**Table of computed maximum shift of a host atom and outward shift of the neighbours for point defects in crystals that contain selenium**

The table lists the maximum shift of a host atom and outward shift of the neighbours of 18 point defects in crystals that contain selenium. We calculate all values with PET-OMat-S+D3(BJ) in UPET.

| crystal | crystal structure | defect | max. shift of a host atom (Å) | mean outward shift of neighbours (Å) |
|---|---|---|---|---|
| Mo2SeS3 | P-3m1 | Se-on-S antisite (site 2 of 3), cell of 36 atoms | 0.042 | 0.04 |
| Al4Se3S | Cm | Al-on-S antisite, cell of 32 atoms | 0.533 | 0.40 |
| GaInSeS | P3m1 | Ga vacancy (next to 1 Ga and 3 S), cell of 31 atoms | 0.665 | 0.03 |
| Mg2SeS | P-4m2 | S-on-Se antisite, cell of 32 atoms | 0.095 | -0.09 |
| WMoSeS3 | P3m1 | S vacancy (site 6 of 6), cell of 35 atoms | 0.050 | -0.02 |
| WMo3Se2S6 | P3m1 | S vacancy (site 4 of 6), cell of 35 atoms | 0.115 | 0.02 |
| WSeS | P-6m2 | W vacancy (next to 6 S), cell of 23 atoms | 0.068 | -0.01 |
| InSe | P-6m2 | In-on-Se antisite (site 1 of 2), −2% biaxial strain in the (0001) plane, cell of 32 atoms | 0.189 | -0.13 |
| Sb4Te5Se | Cm | Te vacancy (site 4 of 5), cell of 29 atoms | 0.337 | -0.13 |
| In2SeS | P-3m1 | In vacancy (next to 1 In and 3 Se), cell of 31 atoms | 1.177 | -0.03 |
| In3TeSeS | Cm | Te-on-S antisite (site 1 of 2), cell of 36 atoms | 0.142 | 0.10 |
| HfSeS | Pm | Se-on-S antisite (site 3 of 4), cell of 24 atoms | 0.033 | 0.03 |
| Ga3InTeSe3 | P3m1 | Te-on-In antisite, −0.75% biaxial strain in the (0001) plane, cell of 32 atoms | 0.905 | 0.15 |
| Ga4Se3S | R3m | Ga vacancy (site 3 of 4), cell of 31 atoms | 1.199 | -0.63 |
| Hf2SeS3 | P3m1 | S-on-Se antisite, cell of 24 atoms | 0.026 | -0.03 |
| Zn3Hg3TeSe5 | P3m1 | Se-on-Hg antisite (next to 4 Se), cell of 36 atoms | 1.258 | -0.01 |
| CdCu2SnSe4 | I-42m | Se-on-Cu antisite, cell of 32 atoms | 1.340 | 0.25 |
| Ga6TeSe5 | Cm | Se-on-Ga antisite (site 6 of 6), cell of 36 atoms | 0.548 | 0.20 |

Across the table, the outward shift of the neighbours gives no clear indication of the maximum shift of a host atom. The 3 crystals that contain molybdenum have a mean maximum shift of a host atom of 0.069 Å, and the remaining ones a mean maximum shift of a host atom of 0.568 Å.